The rows hold 8 crystals of four elements. Their effective hole mass, effective electron mass and band gap are calculated values, obtained with revTPSS in VASP. Before these calculations, each structure was relaxed with LDA. Mean atomic mass comes from the formula alone, not from the calculations.

\begin{tabular}{lrrrr}
\hline
crystal & hole mass (mₑ) & mean atomic mass (u) & electron mass (mₑ) & band gap (eV) \\
\hline
BaZr2PbO6 (Pm) & 0.663 & 62.3 & 0.681 & 3.4 \\
Lu2AlGaO6 (P-6m2) & 1.136 & 54.3 & 0.384 & 2.9 \\
ZrTiGe2O6 (I4mm) & 0.593 & 38.0 & 0.414 & 1.4 \\
Mg2SiGeN4 (P2\_1) & 1.587 & 25.7 & 0.299 & 3.6 \\
ZnCdHgSe3 (Imm2) & 0.110 & 102.5 & 0.044 & 0.4 \\
ZnCdHgTe3 (Imm2) & 0.121 & 126.9 & 0.053 & 0.6 \\
Lu2GaBiO6 (P-6m2) & 0.909 & 72.5 & 0.555 & 1.3 \\
ZrTiGe2O6 (P4mm) & 0.606 & 38.0 & 0.418 & 1.4 \\
\hline
\end{tabular}

Crystals with a larger band gap tend to have a larger effective hole mass. ZrTiGe2O6 (I4mm) and Lu2GaBiO6 go against this. ZrTiGe2O6 (I4mm) has the larger band gap (1.4 eV against 1.3 eV) but the smaller effective hole mass (0.593 mₑ against 0.909 mₑ). The band gap of Mg2SiGeN4 is the largest here, at 3.6 eV. That of ZnCdHgSe3 is the smallest, at 0.4 eV. Not every crystal here is known to be makeable. Calculations of this kind cannot tell, and some exist only on paper.